**Computed formation energy and mean nearest-neighbour distance for crystals of space group P6_3/mmc that contain lead**

We calculated the formation energy and mean nearest-neighbour distance of 10 crystals of space group P6_3/mmc that contain lead with PET-OMat-S, using UPET 0.3.1, and collected the results in the table below.

| crystal | formation energy (eV/atom) | mean nearest-neighbour distance (Å) |
|---|---|---|
| La2Pb | -0.50 | 3.37 |
| Na2SnPb | -0.13 | 3.17 |
| PrAuPb | -0.59 | 3.04 |
| GdAgPb | -0.40 | 3.02 |
| TaPbTe3 | -0.10 | 2.97 |
| LaZn3SiPb | -0.02 | 2.91 |
| Li2MgPb | -0.23 | 2.86 |
| Mg2PtPb | -0.36 | 2.74 |
| MnCoPb | 0.37 | 2.64 |
| V3Pb | 0.21 | 2.58 |

The mean nearest-neighbour distance mostly goes down as the formation energy goes up. TaPbTe3 and Mg2PtPb are an exception. TaPbTe3 has a higher formation energy than Mg2PtPb (-0.10 eV/atom and -0.36 eV/atom), but a larger mean nearest-neighbour distance (2.97 Å and 2.74 Å). Of all entries, MnCoPb has the highest formation energy (0.37 eV/atom) and PrAuPb the lowest formation energy (-0.59 eV/atom).